The mean nearest-neighbour distance and density of crystals of space group Pmm2

For 14 crystals of space group Pmm2 we have calculated the mean nearest-neighbour distance and density with PET-OMat-S, using UPET, and the results are collected in the following table. The column for the mean atomic mass requires no calculation, as it is given by the formula of each crystal.

| crystal | mean nearest-neighbour distance (Å) | density (g/cm³) | mean atomic mass (u) |
|---|---|---|---|
| Al4AsP3 | 2.40 | 2.66 | 34 |
| Al2SbAs | 2.55 | 3.90 | 63 |
| Ca2NbFeO6 | 2.02 | 4.16 | 32 |
| Ti3NbSi8 | 2.51 | 4.38 | 38 |
| AlGaIn2Sb2As2 | 2.62 | 5.02 | 90 |
| AlIn5As6 | 2.61 | 5.10 | 88 |
| ZrVSiGe | 2.59 | 6.12 | 61 |
| TaPb2BiO6 | 2.10 | 8.48 | 90 |
| HfNb3N4 | 2.23 | 9.60 | 64 |
| ZrHfMo2N4 | 2.19 | 9.91 | 65 |
| ZrTiW2N4 | 2.17 | 11.09 | 70 |
| In3Au4Sn | 2.84 | 11.82 | 156 |
| Ta3NbN4 | 2.23 | 13.06 | 86 |
| FeNiPt2 | 2.65 | 15.19 | 126 |

Of the crystals in the table, FeNiPt2 has the highest density, 15.19 g/cm³, and Al4AsP3 the lowest, 2.66 g/cm³. On the whole, crystals with a higher mean atomic mass also tend to have a higher density, although the trend is not without exceptions. Looking closely, AlGaIn2Sb2As2 and ZrHfMo2N4 do not fit the pattern. The mean atomic mass is 90 u for AlGaIn2Sb2As2 and 65 u for ZrHfMo2N4, while the density is 5.02 g/cm³ for AlGaIn2Sb2As2 and 9.91 g/cm³ for ZrHfMo2N4, so the density of AlGaIn2Sb2As2 is lower. Here AlGaIn2Sb2As2 is less dense than ZrHfMo2N4 in spite of its heavier atoms. The explanation is the volume per atom, 29.77 Å³ for AlGaIn2Sb2As2 against 10.84 Å³ for ZrHfMo2N4, since density is the mean atomic mass divided by this volume.